Calculations with LDA in CP2K provided the density of states near the Fermi level and maximum atomic spin moment of 12 point defects in crystals that contain selenium, which are summarized in the table below. These calculations start from structures that had previously been relaxed with PBE+D3(BJ).

```
crystal    crystal structure                                             defect  DOS within 0.4 eV of the Fermi level (states/eV per atom)  max. spin moment of an atom (μB)
VSe2               CdI2 type                         Cl-doped, cell of 27 atoms                                                      0.612                               0.0
Sc2CuSeS3              P-6m2                         Br-doped, cell of 28 atoms                                                      0.408                               0.0
VSeS                  P6_3mc                         As-doped, cell of 24 atoms                                                      0.656                               0.0
ScVTe2Se2              P-6m2                         Bi-doped, cell of 24 atoms                                                      0.783                               0.0
VMoSeS3                 P3m1                        V vacancy, cell of 23 atoms                                                      0.352                               0.0
VMoSe2S2               P-6m2                       Se vacancy, cell of 23 atoms                                                      0.450                               0.6
V2TeSeS2                P3m1                                             25% In                                                      0.727                               0.7
VMoSe4                 P-6m2                         Cr-doped, cell of 24 atoms                                                      0.349                               0.9
ScVSe2S2                P3m1  S-on-Se antisite (next to 3 Sc), cell of 24 atoms                                                      0.568                               1.0
V2Te3Se                 P3m1         Te vacancy (site 3 of 3), cell of 23 atoms                                                      0.681                               1.0
VBiSe4                 P-6m2                         Sn-doped, cell of 24 atoms                                                      0.612                               1.2
Ti2VSe2S4               P3m1                         Sb-doped, cell of 36 atoms                                                      0.477                               1.2
```

In this table, the density of states near the Fermi level and the maximum atomic spin moment show no clear relation to each other. Among these crystals, Bi-doped ScVTe2Se2 has the highest density of states near the Fermi level (0.783 states/eV per atom), while Cr-doped VMoSe4 has the lowest (0.349 states/eV per atom).

The mean density of states near the Fermi level is 0.498 states/eV per atom for the crystals outside the group of 3 that contain tellurium, and 0.730 states/eV per atom within that group. The density of states near the Fermi level is almost equal for the V vacancy in VMoSeS3 (0.352 states/eV per atom) and Cr-doped VMoSe4 (0.349 states/eV per atom), whereas the maximum atomic spin moment is 0.0 μB for the former and 0.9 μB for the latter.